# Crystals of space group P3m1 that contain chlorine: mean nearest-neighbour distance, elastic constant C33, shear modulus and elastic constant C13

Here we consider 9 crystals of space group P3m1 that contain chlorine and report their mean nearest-neighbour distance, elastic constant C33, shear modulus and elastic constant C13, which were calculated at the PBEsol level with VASP 6.6.1.

| crystal | mean nearest-neighbour distance (Å) | C33 (GPa) | shear modulus (GPa) | C13 (GPa) |
|---|---|---|---|---|
| CsTiTlCl6 | 2.551 | 12 | 5.43 | 3 |
| Ag2ICl | 2.616 | 42 | 4.37 | 29 |
| Ca2BiCl | 2.883 | 46 | 8.63 | 19 |
| Ca2SbCl | 2.869 | 50 | 9.38 | 20 |
| Ca2AsCl | 2.810 | 67 | 10.50 | 23 |
| CuAgBrCl | 2.381 | 74 | 6.67 | 41 |
| Ca2PCl | 2.779 | 74 | 9.67 | 25 |
| Cu2BrCl | 2.314 | 90 | 11.48 | 46 |
| Mg2AsCl | 2.532 | 90 | 11.65 | 24 |

A higher elastic constant C13 generally goes along with a smaller mean nearest-neighbour distance in this set. Not every pair follows this pattern. Although Ca2AsCl has a higher elastic constant C13 than CsTiTlCl6, 23 GPa versus 3 GPa, its mean nearest-neighbour distance of 2.810 Å is larger than that of CsTiTlCl6, which is 2.551 Å. A consistent rise in mean nearest-neighbour distance appears down the group in the series Ca2PCl 2.779 Å, Ca2AsCl 2.810 Å, Ca2SbCl 2.869 Å, Ca2BiCl 2.883 Å. Among these crystals, Ca2BiCl has the largest mean nearest-neighbour distance, at 2.883 Å, while Cu2BrCl has the smallest, at 2.314 Å.